Crystals that contain osmium: mean nearest-neighbour distance, maximum zone-centre phonon frequency without LO shift and formation energy

Each row gives the mean nearest-neighbour distance, maximum zone-centre phonon frequency without LO shift and formation energy of one of 12 crystals that contain osmium, as calculated with SevenNet-0 in SevenNet.

| crystal | structure | mean nearest-neighbour distance (Å) | max. phonon at Γ, no LO shift (cm⁻¹) | formation energy (eV/atom) |
|---|---|---|---|---|
| Li2IrOsO6 | R-3 | 1.946 | 668.52 | -1.269 |
| TaOsAs2O8 | I-4 | 1.949 | 750.43 | -1.264 |
| TaOsBi2O8 | I-4 | 1.973 | 773.06 | -1.633 |
| Li2NbOsO6 | R3 | 1.979 | 750.76 | -1.924 |
| Sc2Os2O7 | Fd-3m | 2.038 | 679.78 | -2.039 |
| Os2Sb2O7 | Fd-3m | 2.067 | 637.57 | -1.046 |
| OsRe2B2 | P4/mbm | 2.148 | 578.73 | -0.046 |
| Sr3ZrOsO7 | I4mm | 2.173 | 676.16 | -2.516 |
| CaOsSeO2 | P4/mmm | 2.256 | 587.34 | -1.229 |
| La3Fe4Os4B6 | Fmm2 | 2.265 | 603.71 | -0.403 |
| CaOsTeO2 | P4/mmm | 2.339 | 377.07 | -0.900 |
| HfVMnOs | F-43m | 2.687 | 164.95 | -0.284 |

Maximum zone-centre phonon frequency without LO shift ranges from 164.95 cm⁻¹ for HfVMnOs to 773.06 cm⁻¹ for TaOsBi2O8. The tendency is clear but not strict: a higher formation energy usually means a lower maximum zone-centre phonon frequency without LO shift. An exception: TaOsBi2O8, with formation energy -1.633 eV/atom, has a maximum zone-centre phonon frequency without LO shift of 773.06 cm⁻¹, while Sr3ZrOsO7, with formation energy -2.516 eV/atom, has 676.16 cm⁻¹. So TaOsBi2O8 has the higher formation energy, but its maximum zone-centre phonon frequency without LO shift is higher. The mean maximum zone-centre phonon frequency without LO shift is 655.63 cm⁻¹ among the 9 crystals that contain oxygen and 449.13 cm⁻¹ among the rest.